The table lists formation energy and band gap for 13 crystals that contain phosphorus, calculated with r2SCAN in VASP.

| crystal | formation energy (eV/atom) | band gap (eV) |
|---|---|---|
| BP (R-3m) | −0.387 | 1.0 |
| Al3AsP2 (P-3m1) | −0.340 | 0.0 |
| KSnP (P6_3mc) | −0.450 | 1.2 |
| Y4P2Se3 (P-6m2) | −1.619 | 0.0 |
| Ga3AsP2 (P3m1) | −0.491 | 1.6 |
| Al2B4P5N (C222) | −0.201 | 0.6 |
| Al2PN (Ima2) | −0.862 | 0.0 |
| ThPSe (P4/nmm) | −1.637 | 0.0 |
| Mg3Si2GeP6 (C2) | −0.400 | 0.8 |
| Ge3P4 (P-43m) | 0.028 | 0.4 |
| In4B2As3P3 (Cm) | −0.132 | 0.3 |
| W3P (I-42m) | −0.098 | 0.0 |
| TaNbAsP (Pc) | −0.872 | 0.0 |

Sorted by band gap, the crystals show no clear pattern in formation energy. The formation energy ranges from −1.637 eV/atom for ThPSe to 0.028 eV/atom for Ge3P4.

Some of these crystals exist only on paper. Whether each can be made lies outside what these calculations show.